Density of states near the Fermi level and surface energy across films with (010) faces that contain silicon

Below you'll find density of states near the Fermi level and surface energy for 8 films with (010) faces that contain silicon. These are calculated values. I used VASP 6.6.1 with PBEsol.

```
crystal	crystal structure	film	DOS within 0.2 eV of the Fermi level (states/eV per atom)	surface energy (J/m²)
Si4C(010)	C2/m	3.5 Å	0.225	0.884
PdSi(010)	Pnma	5.1 Å	0.382	1.530
HfPtSi2(010)	Pmn2_1	17.1 Å	0.384	2.022
Pt2SiGe(010)	Pmc2_1	18.1 Å	0.396	1.942
ZrSi(010)	Pnma	5.7 Å	0.430	2.032
Ti2AlSi3(010)	Amm2	7.2 Å	0.645	2.307
TiCoSi(010)	Pnma	5.5 Å	0.771	2.735
TiSiGe(010)	P2_1/c	7.3 Å	0.792	2.079
```

For surface energy, TiCoSi(010) is at the top with 2.735 J/m². Si4C(010) is at the bottom with 0.884 J/m². If you sort by surface energy, the density of states near the Fermi level mostly rises along with it. A higher surface energy tends to mean a higher density of states near the Fermi level.

Compare HfPtSi2(010) with Pt2SiGe(010). HfPtSi2(010) has a higher surface energy (2.022 J/m² against 1.942 J/m²). Its density of states near the Fermi level, though, is lower: 0.384 states/eV per atom against 0.396 states/eV per atom. Of these crystals, 3 contain titanium. Their mean surface energy is 2.374 J/m², against 1.682 J/m² for the rest.